Here we collect 12 crystals of two elements and list their formation energy, bulk modulus and transverse speed of sound. All values were calculated with PET-OMAD-S, using UPET.

```
crystal    structure  formation energy (eV/atom)  bulk modulus (GPa)  transverse speed of sound (km/s)
NaBr       rock salt                     -1.6611               20.72                               1.9
BN          wurtzite                     -1.3683              365.21                              10.1
ZrIr3     Cu3Au type                     -0.7367              262.58                               2.9
ZrOs       CsCl type                     -0.5199              205.63                               2.6
TaPd5           C2/m                     -0.4431              207.92                               2.5
TaRu3     Cu3Au type                     -0.2035              290.19                               3.0
AlCu            Pmmn                     -0.1628              112.68                               3.0
Ta2Be         I4/mcm                     -0.1530              172.32                               2.6
TiMo7           P2/m                     -0.0663              237.55                               2.9
V2Mo     cubic Laves                      0.0002              212.72                               2.9
Ge11Sn3          R3m                      0.0419               55.79                               2.3
NaZn2         P6/mmm                      0.0917               33.44                               2.0
```

As a rule, the crystals with a higher bulk modulus also have a higher transverse speed of sound, though the rule is not strict. A counterexample is TaPd5, which has a higher bulk modulus than AlCu (207.92 GPa against 112.68 GPa) and still a transverse speed of sound that is lower (2.5 km/s against 3.0 km/s).